## Crystals that contain oxygen, calculated density of states near the Fermi level and maximum atomic spin moment

The table below lists the density of states near the Fermi level and maximum atomic spin moment of 15 crystals that contain oxygen, calculated with WC in SIESTA. The column with the mean atomic mass needs no calculation, since the formula fixes it.

| crystal | DOS within 0.2 eV of the Fermi level (states/eV per atom) | max. spin moment of an atom (μB) | mean atomic mass (u) |
|---|---|---|---|
| FeHO2 (Pmn2_1) | 0.46 | 0.93 | 22.21 |
| Li2CoGeO4 (P2/m) | 0.38 | 2.55 | 26.18 |
| Sc3TiO6 (P-62m) | 0.48 | 0.37 | 27.87 |
| Sc2FeRuO6 (R3) | 0.51 | 3.56 | 34.28 |
| Ti2FeRuO6 (R3) | 0.53 | 3.43 | 34.86 |
| NiO (rock salt) | 0.68 | 1.29 | 37.35 |
| Y3TiO6 (P-62m) | 0.48 | 0.52 | 41.06 |
| Ca2AgOsO6 (Fm-3m) | 0.76 | 0.67 | 47.42 |
| NbFeSn2O6 (P4/mmm) | 0.30 | 3.18 | 48.22 |
| LaFeO3 (cubic perovskite) | 0.45 | 2.65 | 48.55 |
| VWO4 (Cmmm) | 0.50 | 1.47 | 49.80 |
| Sr2HfRuO6 (I4/m) | 0.27 | 1.30 | 55.08 |
| TiMnPb2O6 (P4/mmm) | 0.16 | 2.66 | 61.32 |
| TaRuGePbO6 (F-43m) | 0.36 | 0.61 | 65.78 |
| RuPbO3 (R3m) | 0.58 | 0.97 | 71.25 |

The density of states near the Fermi level does not follow the maximum atomic spin moment in any clear way in this set. Averaged over the 5 crystals that contain iron, the maximum atomic spin moment is 2.75 μB. For the rest it is 1.24 μB. The maximum atomic spin moment ranges from 0.37 μB for Sc3TiO6 to 3.56 μB for Sc2FeRuO6. The maximum atomic spin moment barely separates LaFeO3 and TiMnPb2O6, at 2.65 μB and 2.66 μB. The density of states near the Fermi level does: 0.45 states/eV per atom against 0.16 states/eV per atom.